## Debye temperature and refractive index across crystals of space group P-3m1

The table lists Debye temperature and refractive index for 6 crystals of space group P-3m1. All values were calculated with PBEsol in VASP 6.6.1.

| crystal | elastic Debye temperature (K) | long-wavelength refractive index |
|---|---|---|
| Al2InF9 | 555.58 | 1.4 |
| KTlCl2 | 147.46 | 1.8 |
| Cs2RbI3 | 120.71 | 1.9 |
| KTlBr2 | 123.40 | 1.9 |
| KTlI2 | 103.05 | 2.0 |
| CaBe2N2 | 1067.30 | 2.4 |

The highest refractive index in the table belongs to CaBe2N2. The lowest belongs to Al2InF9. In this table, Debye temperature and refractive index show no clear relation. The refractive index rises down the group in KTlCl2 1.8, KTlBr2 1.9, KTlI2 2.0. There is no step where it falls.